Interlayer binding energy and mean nearest-neighbour distance of sheets that contain sulfur

This table covers 9 sheets that contain sulfur. For each crystal it gives the interlayer binding energy and mean nearest-neighbour distance. The values come from calculations with r2SCAN+D3(BJ), run in GPAW.

| crystal | form | binding energy of the two layers (J/m²) | mean nearest-neighbour distance (Å) |
|---|---|---|---|
| WTeS | turned 180°, S over W | 0.455 | 2.5202 |
| TaS2 | parallel, S over a deeper S | 0.444 | 2.4664 |
| MoTeS | parallel, Te over S | 0.297 | 2.5175 |
| GeSeS | turned 180°, Se over Se | 0.296 | 2.4639 |
| Bi2S3 | parallel, S over a deeper S | 0.288 | 2.7734 |
| SnSeS | parallel, S over S | 0.275 | 2.6252 |
| GaS | turned 180°, S over a hollow | 0.251 | 2.3364 |
| In2SeS | parallel, S over a hollow | 0.250 | 2.5818 |
| GaInSeS | parallel, Se over S | 0.158 | 2.4908 |

The mean nearest-neighbour distance ranges from 2.3364 Å for GaS to 2.7734 Å for Bi2S3. Knowing the interlayer binding energy of a crystal here says little about its mean nearest-neighbour distance.